The maximum gap near the Fermi level and substitution energy given here for 9 vanadium-doped crystals are calculated values (PBE+D3(BJ), VASP 6.6.1).

```json
[
  {"crystal": "WTeSe", "crystal structure": "P6_3mc", "defect": "V-doped, −1.5% biaxial strain in the (0001) plane, cell of 24 atoms", "max. gap near the Fermi level (eV)": 0.54, "substitution energy (eV)": -0.35},
  {"crystal": "W2SeS3", "crystal structure": "P3m1", "defect": "V-doped, +1% biaxial strain in the (0001) plane, cell of 24 atoms", "max. gap near the Fermi level (eV)": 0.65, "substitution energy (eV)": -0.22},
  {"crystal": "W4Se3S5", "crystal structure": "P3m1", "defect": "V-doped, cell of 36 atoms", "max. gap near the Fermi level (eV)": 0.26, "substitution energy (eV)": -0.21},
  {"crystal": "W2Mo2SeS7", "crystal structure": "Cm", "defect": "V-doped, cell of 24 atoms", "max. gap near the Fermi level (eV)": 0.59, "substitution energy (eV)": -0.15},
  {"crystal": "Mo2SeS3", "crystal structure": "R3m", "defect": "V-doped, cell of 24 atoms", "max. gap near the Fermi level (eV)": 0.50, "substitution energy (eV)": -0.05},
  {"crystal": "WMoSe3S", "crystal structure": "P3m1", "defect": "V-doped, cell of 24 atoms", "max. gap near the Fermi level (eV)": 0.57, "substitution energy (eV)": -0.02},
  {"crystal": "WMoS4", "crystal structure": "R3m", "defect": "V-doped, cell of 24 atoms", "max. gap near the Fermi level (eV)": 0.72, "substitution energy (eV)": 0.03},
  {"crystal": "WMoTeS3", "crystal structure": "P3m1", "defect": "V-doped, cell of 24 atoms", "max. gap near the Fermi level (eV)": 0.22, "substitution energy (eV)": 0.05},
  {"crystal": "HfTiCl8", "crystal structure": "P2", "defect": "V-doped, cell of 40 atoms", "max. gap near the Fermi level (eV)": 1.23, "substitution energy (eV)": 2.35}
]
```

V-doped HfTiCl8 has the largest maximum gap near the Fermi level of all entries, 1.23 eV, while V-doped WMoTeS3 has the smallest maximum gap near the Fermi level, 0.22 eV. The data give no indication of a systematic dependence of the maximum gap near the Fermi level on the substitution energy.

The pure elements serve as the reference for exchanged atoms, and all defects are neutral.